We report the mean nearest-neighbour distance and surface energy of 12 films that contain chlorine, calculated at the PET-OMAD-S level with UPET.

| crystal | crystal structure | film | mean nearest-neighbour distance (Å) | surface energy (J/m²) |
|---|---|---|---|---|
| Cu2BrCl(010) | Pmc2_1 | 19.9 Å | 2.302 | −0.08 |
| Rb2SnCl6(111) | Fm-3m | 11.7 Å | 2.671 | 0.05 |
| Cs2SnCl6(111) | Fm-3m | 11.9 Å | 2.704 | 0.05 |
| Rb2PdCl6(111) | Fm-3m | 22.7 Å | 2.568 | 0.07 |
| RbCl(001) | rock salt | 13.1 Å | 3.243 | 0.11 |
| CsRbCl2(10-10) | P-3m1 | 4.0 Å | 3.156 | 0.14 |
| NaAgCl2(110) | P4/mmm | 5.5 Å | 2.682 | 0.15 |
| Li3ICl2(100) | I4/mmm | 7.8 Å | 2.450 | 0.16 |
| NaCl(001) | rock salt | 5.6 Å | 2.763 | 0.16 |
| BaCl2(110) | fluorite | 10.3 Å | 3.042 | 0.26 |
| Ba2TlPCl2(11-20) | P-6m2 | 8.9 Å | 2.998 | 0.33 |
| V2Cl(001) | C222 | 11.5 Å | 2.339 | 3.98 |

The surface energy and the mean nearest-neighbour distance do not appear to be related in any systematic way here. RbCl(001) shows the largest mean nearest-neighbour distance of the set (3.243 Å). At the other end lies Cu2BrCl(010), with 2.302 Å.